### Table of computed net spin moments per atom for crystals with the rock-salt structure

We compute the net spin moments per atom of 6 crystals with the rock-salt structure with PW91, using FLEUR MaX-R8.1, and collect the results in the table below. A preceding relaxation with PBEsol provides the crystal structures used here. We derive the mean atomic mass from each formula, independently of the calculations.

| crystal | net moment per atom (μB) | mean atomic mass (u) |
|---|---|---|
| FeN | 0.000 | 34.93 |
| CrN | 1.042 | 33.00 |
| FeO | 2.000 | 35.92 |
| SmBi | 2.722 | 179.67 |
| EuS | 3.457 | 92.01 |
| EuSe | 3.479 | 115.47 |

- A larger net spin moment per atom mostly goes with a higher mean atomic mass in this set.
- CrN and FeN illustrate a departure: the net spin moment per atom is 1.042 μB for CrN and 0.000 μB for FeN, but the mean atomic mass of CrN (33.00 u) is lower than that of FeN (34.93 u).
- The largest net spin moment per atom belongs to EuSe (3.479 μB) and the smallest net spin moment per atom to FeN (0.000 μB).